Table of mean nearest-neighbour distance and density for crystals that contain germanium

The values below were calculated, not measured. They cover mean nearest-neighbour distance and density for 16 crystals that contain germanium and were obtained with rigid-ion Morse in LAMMPS 22 Jul 2025. Unlike the other columns, the mean atomic mass followed directly from the formula.

| crystal | mean atomic mass (u) | mean nearest-neighbour distance (Å) | density (g/cm³) |
|---|---|---|---|
| SiGeO4 (C2) | 27.45 | 1.633 | 2.8 |
| TiGeO4 (Imm2) | 30.75 | 1.791 | 3.3 |
| Mg3ZnSiGeO8 (P3m1) | 26.21 | 1.775 | 4.0 |
| Ca2TiGeO6 (P4/mmm) | 29.66 | 2.036 | 4.5 |
| ZrTi2GeO8 (P2) | 32.30 | 1.898 | 4.5 |
| Si3GeO8 (Cmmm) | 23.74 | 1.827 | 4.6 |
| CaMgGe4O10 (P1) | 32.18 | 1.806 | 4.7 |
| Sc2Ge2O7 (Fd-3m) | 31.56 | 1.929 | 5.0 |
| Mg4SiGeSn2O12 (R3) | 31.37 | 1.919 | 5.1 |
| Zr2SiGeO8 (C2/m) | 34.26 | 1.877 | 5.3 |
| ZrGeO4 (I4_1/amd) | 37.98 | 1.768 | 5.3 |
| ZrSiGeSnO8 (I-4) | 36.55 | 1.763 | 5.9 |
| Zn4Si2GeSnO12 (R3) | 35.05 | 1.818 | 5.9 |
| ZrGe3O8 (C2/m) | 36.43 | 1.896 | 5.9 |
| GeO2 (Pbca) | 34.88 | 1.852 | 6.0 |
| SiGeSn2O8 (Pmmn) | 38.84 | 1.886 | 6.2 |

The mean nearest-neighbour distance ranged from 1.633 Å for SiGeO4 to 2.036 Å for Ca2TiGeO6. No clear relation between density and mean nearest-neighbour distance was found in this table.